## Computed density and volume per atom of crystals of space group R3m

I ran MACE-MPA-0+D3(BJ) calculations in MACE for 14 crystals of space group R3m, and the table gives the density and volume per atom that came out of them. The mean atomic mass is not a result of the calculations. It follows from the formula.

| crystal | mean atomic mass (u) | density (g/cm³) | volume per atom (Å³) |
|---|---|---|---|
| NbAu3Te3Se | 143.20 | 8.693 | 27.355 |
| MgHgTeSe | 107.87 | 5.799 | 30.887 |
| ZnBeSe2 | 58.08 | 4.860 | 19.846 |
| ZnSiN2 | 30.37 | 4.762 | 10.590 |
| SeCO | 35.66 | 2.336 | 25.346 |
| GaInN2 | 53.14 | 6.541 | 13.490 |
| ZnBe3Te4 | 75.35 | 5.273 | 23.728 |
| ZnCdO2 | 52.45 | 6.120 | 14.230 |
| CsBrO3 | 52.16 | 4.135 | 20.945 |
| MgGa2O4 | 32.54 | 5.180 | 10.430 |
| YAlO3 | 32.78 | 4.455 | 12.216 |
| Al4GaP5 | 33.25 | 2.738 | 20.168 |
| ZnInAsTe | 95.68 | 5.564 | 28.554 |
| ZrHfN2Cl2 | 61.44 | 5.891 | 17.319 |

The largest volume per atom in the table belongs to MgHgTeSe, at 30.887 Å³, and the smallest to MgGa2O4, at 10.430 Å³. Crystals with a larger volume per atom mostly have a higher mean atomic mass as well. The tendency does not hold for SeCO and ZrHfN2Cl2. The volume per atom of SeCO is 25.346 Å³ and that of ZrHfN2Cl2 is 17.319 Å³, but the mean atomic mass of SeCO, 35.66 u, is lower than the 61.44 u of ZrHfN2Cl2. The same kind of exception occurs with Al4GaP5 and GaInN2. Although Al4GaP5 has a larger volume per atom (20.168 Å³, versus 13.490 Å³ for GaInN2), its mean atomic mass is lower, namely 33.25 u versus 53.14 u. Of the crystals in the table, 4 contain tellurium. Their mean volume per atom is 27.631 Å³, while the others average 16.458 Å³.